# Calculated band gaps for crystals that contain sulfur

We ran PBE0@PBE calculations in GPAW for 19 crystals that contain sulfur, and the table shows the resulting band gaps. We started from structures that had been relaxed with r2SCAN. The mean atomic mass column needs no calculation of its own, since the formula fixes it.

```
crystal             mean atomic mass (u)  band gap (eV)
Mg2Cd4Te5S (Cm)                     97.4           2.46
TaTlS3 (Pnma)                       96.3           1.88
YTlS2 (R-3m)                        89.4           2.76
CsYHgS3 (Cmcm)                      86.4           3.71
BaS (rock salt)                     84.7           3.81
AlAuSeS (Cc)                        83.7           2.83
MgCd2TeS2 (Cc)                      73.5           2.78
ZnCd2SeS2 (Imm2)                    72.2           2.78
ZnAg2SnS4 (Pmn2_1)                  66.0           2.20
CdZnS2 (P-4m2)                      60.5           3.13
Zr3HfS8 (P-4m2)                     59.1           2.58
KSbS2 (C2/c)                        56.2           2.97
Zn4SeS3 (Cm)                        54.6           3.63
ZnS (P3m1)                          48.7           4.08
YSF (R-3m)                          46.7           5.04
K3SbS4 (I-43m)                      45.9           4.05
Mg5HgS6 (P3m1)                      42.9           3.06
Na3SbS4 (I-43m)                     39.9           3.78
Li2GeS3 (Cmc2_1)                    30.4           4.25
```

On the whole, mean atomic mass and band gap move in opposite directions here: a higher mean atomic mass usually comes with a smaller band gap. One exception is CsYHgS3. Its mean atomic mass is higher than that of Zr3HfS8 (86.4 u against 59.1 u), yet its band gap is larger (3.71 eV against 2.58 eV). BaS and KSbS2 form another exception. The mean atomic mass of BaS is 84.7 u and that of KSbS2 is 56.2 u, so BaS has the higher mean atomic mass of the two. Its band gap, however, is larger: 3.81 eV for BaS against 2.97 eV for KSbS2. Among the crystals in the table, YSF has the largest band gap at 5.04 eV, and TaTlS3 has the smallest at 1.88 eV.